The mean nearest-neighbour distance, band gap and formation energy of 11 crystals that contain strontium were calculated with mBEEF in VASP 6.6.1, and the results are collected in the following table. The mean atomic mass is not a result of the calculations but follows directly from the chemical formula.

```
crystal     structure  mean nearest-neighbour distance (Å)  band gap (eV)  mean atomic mass (u)  formation energy (eV/atom)
SrAl2SnO6      P4/mmm                                1.986            0.0                  35.6                       −2.48
Sr2ZrRuO6        I4/m                                2.128            0.0                  46.4                       −2.83
Sr2ZrPdO6       Fm-3m                                2.158            1.9                  46.9                       −2.67
SrRuO3         I4/mcm                                2.105            0.0                  47.3                       −2.04
Sr2MgS3         P-3m1                                2.857            3.3                  49.3                       −2.07
Sr2TaFeO6      P4/mmm                                2.108            0.0                  50.8                       −2.86
BaSrZrPdO6      F-43m                                2.180            1.7                  51.9                       −2.67
Sr2NiPtO6       P-3m1                                2.061            1.3                  52.5                       −1.84
SrCa2As2        P-3m1                                3.006            2.1                  63.5                       −1.31
SrWS4          I4_1/a                                2.341            1.6                  66.6                       −1.09
BaSrPb2O6        Imm2                                2.260            0.4                  73.5                       −1.92
```

A similar mean nearest-neighbour distance does not imply a similar band gap: Sr2ZrRuO6 and Sr2ZrPdO6 agree closely in mean nearest-neighbour distance (2.128 Å and 2.158 Å), yet their band gaps are 0.0 eV and 1.9 eV. A larger mean nearest-neighbour distance is, for most entries, accompanied by a larger band gap. Sr2ZrRuO6 and Sr2NiPtO6 run counter to this tendency. With 2.128 Å, Sr2ZrRuO6 has a larger mean nearest-neighbour distance than Sr2NiPtO6 with 2.061 Å, but a smaller band gap: 0.0 eV compared with 1.3 eV. The mean band gap is 0.7 eV for the 8 crystals that contain oxygen and 2.3 eV for all other crystals in the table.